Table of band gap, density and mean nearest-neighbour distance for crystals that contain fluorine

The following table gives calculated values for 11 crystals that contain fluorine: the band gap, density and mean nearest-neighbour distance, obtained with WC in GPAW.

| crystal | band gap (eV) | density (g/cm³) | mean nearest-neighbour distance (Å) |
|---|---|---|---|
| LiF (wurtzite) | 7.38 | 2.060 | 1.89 |
| ZrSF2 (P4/mmm) | 1.19 | 3.205 | 2.16 |
| TiNiF6 (Fm-3m) | 1.36 | 3.226 | 1.89 |
| ZrNiF6 (Fm-3m) | 1.58 | 3.469 | 1.99 |
| Li2NbF6 (P-31m) | 0.00 | 3.715 | 1.99 |
| PdSnF6 (R-3) | 0.00 | 4.454 | 2.01 |
| BaGeF6 (R-3m) | 5.76 | 4.902 | 1.94 |
| BaLiF3 (cubic perovskite) | 6.56 | 5.302 | 2.15 |
| CsF (CsCl type) | 6.05 | 5.500 | 3.10 |
| MgCd2F6 (P-3m1) | 3.36 | 5.570 | 2.20 |
| InF (CsCl type) | 0.00 | 6.437 | 2.82 |

On the whole, the density and the mean nearest-neighbour distance rise together: where the density is higher, the mean nearest-neighbour distance is mostly larger too. Compare BaGeF6 with ZrSF2: the density is higher for BaGeF6 (4.902 g/cm³) than for ZrSF2 (3.205 g/cm³), while the mean nearest-neighbour distance of BaGeF6 (1.94 Å) is smaller than that of ZrSF2 (2.16 Å). This is an exception to the tendency. The density of CsF (5.500 g/cm³) is close to that of MgCd2F6 (5.570 g/cm³). Their mean nearest-neighbour distance, however, differs clearly, at 3.10 Å against 2.20 Å.